We report the outward shift of the neighbours and defect formation energy of 12 point defects in crystals that contain silver. Each value was calculated with PET-MAD-S 1.6, as implemented in UPET.

```
crystal        crystal structure                                                                                       defect  mean outward shift of neighbours (Å)  defect formation energy (eV)
SrAg4SbAs                    R3m                                                          Ag-on-As antisite, cell of 28 atoms                                 0.124                         1.225
SrAgBiSe3                 P2_1/m                                                                 Bi vacancy, cell of 23 atoms                                 0.105                         3.362
Ag5Pb2O6                   P-31m                                                   Ag vacancy (6-fold site), cell of 25 atoms                                 0.068                         0.507
Na2Ag2BrCl3                 Pmm2  Na-on-Ag antisite (next to 6 Cl), +2.4% biaxial strain in the (001) plane, cell of 32 atoms                                 0.014                        -2.952
NiAg2Sn                   P4/nmm                                                          Ag-on-Sn antisite, cell of 32 atoms                                 0.014                         0.538
Mg2Cd3Ag3                  P-6m2                                            Ag-on-Mg antisite (site 2 of 2), cell of 24 atoms                                -0.014                         0.369
In2Ag9Au                  P4/mmm                                                                 In vacancy, cell of 23 atoms                                -0.045                         1.073
LiGaAg2                  Heusler                                                                 Ga vacancy, cell of 31 atoms                                -0.060                         1.280
ZnAg6Sn                     Pmm2                                                                 Sn vacancy, cell of 31 atoms                                -0.066                         0.988
Mg2ZnAg                  Heusler                                                          Zn-on-Mg antisite, cell of 32 atoms                                -0.067                         0.397
BaAg4Sb2                    R-3m                                                   Ag vacancy (7-fold site), cell of 27 atoms                                -0.248                         0.399
In2CuAgTe2Se2                 C2                                                                 Te vacancy, cell of 31 atoms                                -0.408                         1.978
```

Of the crystals in the table, the Ag-on-As antisite in SrAg4SbAs has the largest outward shift of the neighbours (0.124 Å) and the Te vacancy in In2CuAgTe2Se2 the smallest outward shift of the neighbours (-0.408 Å). In this table, the outward shift of the neighbours and the defect formation energy vary largely independently of each other.

Defect energies are for neutral defects, with atoms exchanged with the pure elements.